The following table holds 6 crystals of space group Immm. For each of them the Poisson's ratio and lattice parameter b were calculated with GFN1-xTB, and the program used was tblite.

| crystal | Poisson's ratio | b (Å) |
|---|---|---|
| TiV2C3 | 0.2789 | 4.12 |
| Ti2VC3 | 0.2875 | 4.15 |
| Hf2Ti5N7 | 0.2885 | 4.22 |
| Ti3CN2 | 0.2943 | 4.22 |
| Cu3BrCl2 | 0.3623 | 5.21 |
| Ag3BrCl2 | 0.4389 | 5.66 |

The Poisson's ratio ranges from 0.2789 for TiV2C3 up to 0.4389 for Ag3BrCl2. Crystals with a larger lattice parameter b mostly have a higher Poisson's ratio as well.